## Crystals that contain cobalt compared by bulk modulus, elastic constant C13 and minimum optical phonon frequency

The table lists the bulk modulus, elastic constant C13 and minimum optical phonon frequency of 8 crystals that contain cobalt, calculated with PET-OMat-S in UPET 0.3.1.

```json
[
  {"crystal": "Fe2CoPd (I4/mmm)", "bulk modulus (GPa)": 142, "C13 (GPa)": 143, "min. optical phonon at Γ (cm⁻¹)": 118.3},
  {"crystal": "Ti2Co2SiGe (P-6)", "bulk modulus (GPa)": 171, "C13 (GPa)": 134, "min. optical phonon at Γ (cm⁻¹)": 54.0},
  {"crystal": "CoIr2Ru2 (R3m)", "bulk modulus (GPa)": 277, "C13 (GPa)": 124, "min. optical phonon at Γ (cm⁻¹)": 76.3},
  {"crystal": "Mn4FeCo3 (P4/mmm)", "bulk modulus (GPa)": 169, "C13 (GPa)": 122, "min. optical phonon at Γ (cm⁻¹)": 106.9},
  {"crystal": "MnFe4Co2Ni3 (P4mm)", "bulk modulus (GPa)": 145, "C13 (GPa)": 122, "min. optical phonon at Γ (cm⁻¹)": 64.1},
  {"crystal": "Co2PtSi6 (P-3m1)", "bulk modulus (GPa)": 146, "C13 (GPa)": 121, "min. optical phonon at Γ (cm⁻¹)": 71.3},
  {"crystal": "CoCu3Ag (I4mm)", "bulk modulus (GPa)": 135, "C13 (GPa)": 119, "min. optical phonon at Γ (cm⁻¹)": 81.8},
  {"crystal": "CoNiPt2 (R-3m)", "bulk modulus (GPa)": 203, "C13 (GPa)": 118, "min. optical phonon at Γ (cm⁻¹)": 56.1}
]
```

Of all entries, Fe2CoPd reaches the highest elastic constant C13 (143 GPa), while CoNiPt2 stays at the lowest (118 GPa). Sorting by the elastic constant C13 leaves the minimum optical phonon frequency without any clear pattern. Nearly equal elastic constants C13, 122 GPa for Mn4FeCo3 and 121 GPa for Co2PtSi6, come with minimum optical phonon frequencies that differ clearly, 106.9 cm⁻¹ and 71.3 cm⁻¹.